Calculated values of density of states near the Fermi level and work function for films that contain oxygen

Using VASP, we computed the density of states near the Fermi level and work function of 10 films that contain oxygen at the optB86b-vdW level. The results are listed in the table. Structural relaxation had been carried out separately with PBEsol before the properties were computed.

```
crystal        crystal structure                     film  DOS within 0.2 eV of the Fermi level (states/eV per atom)  work function (eV)
IrO2(100)                      –    9 Å, O at the surface                                                        0.7               6.482
HfWO4(010)                  Pmmm                   10.3 Å                                                        0.4               5.689
CuO(101)                P4_2/mmc                   10.1 Å                                                        0.6               5.606
Mg3Cu2O5(001)                  –  10 Å, Cu at the surface                                                        0.5               5.546
Ir2SO3(100)                    –    9 Å, S at the surface                                                        0.5               5.489
Ir2SeO3(100)                   –   9 Å, Se at the surface                                                        0.6               5.092
NaO2(010)                      –    8 Å, O at the surface                                                        1.1               4.910
Mg3Ni2O5(001)                  –  10 Å, Ni at the surface                                                        0.3               4.748
Na3N2O4(010)                   –    8 Å, N at the surface                                                        1.0               4.251
Na3C2O4(010)                   –    8 Å, C at the surface                                                        0.4               3.253
```

The density of states near the Fermi level does not follow the work function in any clear way across the table. The work function ranges from 3.253 eV for Na3C2O4(010) to 6.482 eV for IrO2(100).